The table below gives the lattice parameter c, formation energy and band gap of 6 crystals of space group P-4, calculated with LDA in VASP 6.6.1. Unlike the other columns, the mean atomic mass is taken from the formula, not calculated.

| crystal | c (Å) | formation energy (eV/atom) | band gap (eV) | mean atomic mass (u) |
|---|---|---|---|---|
| Zn4Si3GeN8 | 8.4078 | -0.96 | 3.15 | 33 |
| Zn4Si3GeP8 | 10.4592 | -0.30 | 1.15 | 42 |
| Ba2Ca2HfTi3O12 | 7.9440 | -3.57 | 1.99 | 43 |
| Hf3Si5C8 | 8.9974 | -0.05 | 0.39 | 48 |
| Zn4Si3GeAs8 | 10.9280 | -0.16 | 0.71 | 64 |
| Zn4Si3GeSb8 | 11.8837 | 0.05 | 0.15 | 87 |

At 11.8837 Å, the lattice parameter c of Zn4Si3GeSb8 is the largest in the set. At the other end is Ba2Ca2HfTi3O12, with 7.9440 Å. In most cases, a crystal whose formation energy is higher also has a larger lattice parameter c. For Hf3Si5C8 and Zn4Si3GeP8, the relation is reversed. The formation energy of Hf3Si5C8 is higher (-0.05 eV/atom against -0.30 eV/atom), but its lattice parameter c is smaller (8.9974 Å against 10.4592 Å).